Here we have 11 crystals that contain tantalum, and the table gives their bulk modulus, elastic constant C11 and Debye temperature as we calculate them with SevenNet-0 in SevenNet.

| crystal | structure | bulk modulus (GPa) | C11 (GPa) | elastic Debye temperature (K) |
|---|---|---|---|---|
| Li2TaSbO6 | R3 | 129.8 | 231.26 | 558.6 |
| TiTaC2 | P4/mmm | 280.5 | 459.00 | 555.8 |
| TaMoN2 | P-3m1 | 365.1 | 552.30 | 509.5 |
| Li4TaNb2BiO12 | R3 | 95.0 | 162.19 | 457.7 |
| HfTaC2 | P-3m1 | 250.8 | 401.93 | 454.1 |
| Ca2TaSnO6 | P4/mmm | 137.5 | 211.03 | 445.9 |
| ZrTaVN3 | P-6 | 239.8 | 275.97 | 382.8 |
| TiTaO4 | I-4m2 | 145.6 | 260.79 | 339.6 |
| TaNbCo4 | P-6m2 | 217.4 | 302.28 | 309.4 |
| Ti2Ta2NbIr5 | P4/mmm | 253.9 | 283.24 | 218.0 |
| TaCoW2 | F-43m | 284.0 | 319.07 | 214.6 |

The bulk modulus runs from 95.0 GPa for Li4TaNb2BiO12 up to 365.1 GPa for TaMoN2. The table shows a clear tendency. Crystals whose elastic constant C11 is higher mostly have a bulk modulus that is higher too. Compare Li2TaSbO6 with Ca2TaSnO6. With 231.26 GPa against 211.03 GPa, Li2TaSbO6 has the higher elastic constant C11, yet its bulk modulus of 129.8 GPa comes out lower than the 137.5 GPa we find for Ca2TaSnO6. The 4 crystals that contain oxygen have a mean bulk modulus of 127.0 GPa, and the others have one of 270.2 GPa.